This section turns to 12 crystals that contain cadmium, whose shear modulus and mean nearest-neighbour distance were computed with PBEsol as implemented in VASP 6.6.1 and are listed in the table that follows.

| crystal | structure | shear modulus (GPa) | mean nearest-neighbour distance (Å) |
|---|---|---|---|
| TlCd | P4/mmm | 5 | 3.270 |
| Cd6Te5Se | Cm | 14 | 2.754 |
| MgCdSe2 | P3m1 | 14 | 2.592 |
| Cd4Te3Se | P-4m2 | 14 | 2.753 |
| Cd4TeSe3 | Pmm2 | 15 | 2.659 |
| Mg2Cd3Se5 | I-4m2 | 15 | 2.597 |
| MgCdSeS | P3m1 | 16 | 2.522 |
| CdPdF6 | R-3 | 17 | 1.957 |
| Be2Cd2TeSe3 | P3m1 | 22 | 2.384 |
| KCdF3 | cubic perovskite | 22 | 2.381 |
| CdSiSbAs | I2_12_12_1 | 27 | 2.508 |
| MgZn2CdO4 | I4/mmm | 71 | 2.130 |

The largest mean nearest-neighbour distance in the table is found for TlCd, namely 3.270 Å, and the smallest for CdPdF6, namely 1.957 Å. In most cases, a crystal whose shear modulus is higher than that of another has the smaller mean nearest-neighbour distance of the two, though some pairs depart from this pattern. An exception can be seen in CdSiSbAs compared with CdPdF6, since CdSiSbAs has a higher shear modulus (27 GPa as opposed to 17 GPa) but a larger mean nearest-neighbour distance (2.508 Å as opposed to 1.957 Å).